Point defects in crystals that contain lithium: change in volume per atom, distance to the site's neighbours, gap between filled and empty levels and maximum atomic spin moment

For 10 point defects in crystals that contain lithium, the change in volume per atom, distance to the site's neighbours, gap between filled and empty levels and maximum atomic spin moment were calculated with PBEsol, using VASP 6.6.1, and are given in the following table.

| crystal | crystal structure | defect | change in volume (%) | mean distance to neighbours (Å) | gap between filled and empty levels (eV) | max. spin moment of an atom (μB) |
|---|---|---|---|---|---|---|
| Li2ZrWO6 | R3 | Nb-doped, cell of 40 atoms | 0.624 | 1.98 | 0.000 | 0.15 |
| Li2NbCo3O8 | P6_3mc | Ni-doped, cell of 28 atoms | 0.770 | 1.97 | 0.000 | 0.82 |
| Li3CrO4 | Pmn2_1 | 12.5% F | 0.826 | 1.91 | 0.000 | 1.72 |
| LiF | rock salt | O-doped, cell of 32 atoms | 0.855 | 2.03 | 0.000 | 0.67 |
| LiC | Immm | Al-doped, cell of 32 atoms | 2.619 | 1.86 | 0.026 | 0.06 |
| Li8HfO6 | R-3 | 16.7% N | 2.896 | 2.11 | 0.269 | 0.50 |
| LiMgVO4 | Cmcm | Cd-doped, cell of 28 atoms | 3.663 | 2.20 | 0.089 | 0.52 |
| LiCSN | P6_3mc | Pb-doped, cell of 32 atoms | 6.996 | 2.31 | 0.000 | 0.24 |
| Li3PO4 | P-43n | Pb-doped, cell of 32 atoms | 9.752 | 2.52 | 0.918 | 0.35 |
| BaSrLi2F6 | P4/mmm | 25% Cd | 26.503 | 2.48 | 0.106 | 0.24 |

The gap between filled and empty levels and the change in volume per atom tend to rise together across the table. A counterexample is provided by Al-doped LiC and Pb-doped LiCSN. The gap between filled and empty levels is 0.026 eV for Al-doped LiC and 0.000 eV for Pb-doped LiCSN, so that of Al-doped LiC is larger. The change in volume per atom is 2.619 % for Al-doped LiC and 6.996 % for Pb-doped LiCSN, so that of Al-doped LiC is smaller.